**Crystals that contain gallium: volume per atom, density, effective electron mass and band gap**

For 9 crystals that contain gallium, the volume per atom, density, effective electron mass and band gap were calculated with SCAN+rVV10 using VASP, and the results are given below.

```
crystal    structure  volume per atom (Å³)  density (g/cm³)  electron mass (mₑ)  band gap (eV)
YGaO3           R-3c                  10.9              6.3               0.524           4.85
LaYGa2O6         R32                  11.3              6.8               0.509           4.55
GaBN2          P-4m2                   8.3              5.4               0.456           3.57
AlGa2InO6         Cm                  10.9              5.8               0.267           2.76
GaN         wurtzite                  11.4              6.1               0.175           2.24
AlGaInP3        P3m1                  21.8              3.9               0.148           1.46
AlGaBP3         P3m1                  17.3              3.2               0.355           1.26
AlGaTlP3        P3m1                  22.2              4.9               0.096           0.84
AlGaPN        Pmc2_1                  15.0              3.9               0.275           0.51
```

At the upper end of the range of effective electron mass lies YGaO3 with 0.524 mₑ. At the lower end lies AlGaTlP3 with 0.096 mₑ. For most crystals in the table, a larger effective electron mass is accompanied by a smaller volume per atom. One deviation is found for AlGaBP3 and AlGa2InO6. The effective electron mass is 0.355 mₑ for AlGaBP3 and 0.267 mₑ for AlGa2InO6, while the volume per atom is 17.3 Å³ and 10.9 Å³, so the volume per atom of AlGaBP3 is larger despite its larger effective electron mass.